**Computed minimum direct gaps of crystals with the half-Heusler structure**

The values in the table were obtained from G0W0@PBE calculations in VASP 6.6.1 and cover the minimum direct gaps of 9 crystals with the half-Heusler structure. Structural relaxation had been carried out earlier with PBE, and the relaxed structures were used as given. The mean atomic mass was derived from the formula of each crystal rather than calculated.

```
crystal  minimum direct gap (eV)  mean atomic mass (u)
NbFeSb                      0.75                  90.2
ScNiBi                      0.81                 104.2
ZrPdSn                      1.57                 105.5
LiZnP                       2.19                  34.4
TiPtSi                      2.31                  90.3
LiMgAs                      2.53                  35.4
KNaO                        3.28                  26.0
NaLiO                       4.89                  15.3
CaHF                        8.49                  20.0
```

A larger minimum direct gap tended to go with a lower mean atomic mass in this set. Comparing ZrPdSn with NbFeSb went against the tendency: the minimum direct gap of ZrPdSn was larger (1.57 eV against 0.75 eV), yet its mean atomic mass was higher (105.5 u against 90.2 u). Of the crystals in the table, CaHF had the largest minimum direct gap, at 8.49 eV, and NbFeSb the smallest minimum direct gap, at 0.75 eV.